# A table of density and band gap for crystals of three elements

The table lists the calculated density and band gap of 12 crystals of three elements, obtained at the r2SCAN+rVV10 level with VASP. The average atomic mass came from the formula alone, not from the calculations.

| crystal | structure | mean atomic mass (u) | density (g/cm³) | band gap (eV) |
|---|---|---|---|---|
| CdSnO2 | P-6m2 | 65.8 | 6.5 | 0.00 |
| HfGaNi2 | Heusler | 91.4 | 11.3 | 0.00 |
| Rb2TeBr6 | Fm-3m | 86.4 | 4.2 | 2.02 |
| Ge2SeS | P4/mmm | 64.1 | 5.1 | 0.00 |
| GaBAs2 | P-6m2 | 57.6 | 4.2 | 0.31 |
| Ge2SeS | P2_1/c | 64.1 | 4.7 | 1.11 |
| TaSnS4 | P-6m2 | 71.3 | 5.6 | 0.00 |
| W4Se7S | P3m1 | 110.0 | 8.9 | 0.90 |
| Sn3Te2Se | P-3m1 | 115.1 | 6.4 | 0.00 |
| MoTe4Br | P-1 | 114.4 | 6.2 | 0.96 |
| GePb3Se4 | C2/m | 126.3 | 7.0 | 0.19 |
| TaWMo | P3m1 | 153.6 | 15.6 | 0.00 |

Crystals with a higher mean atomic mass mostly had a higher density as well. One exception was Sn3Te2Se compared with HfGaNi2. Its mean atomic mass was higher, at 115.1 u versus 91.4 u, but its density, at 6.4 g/cm³, was lower than the 11.3 g/cm³ of HfGaNi2. The lower density of Sn3Te2Se came entirely from how much room its atoms took up: 30.06 Å³ per atom, while HfGaNi2 needed only 13.49 Å³. That outweighed the heavier atoms of Sn3Te2Se, because density is mean atomic mass divided by volume per atom.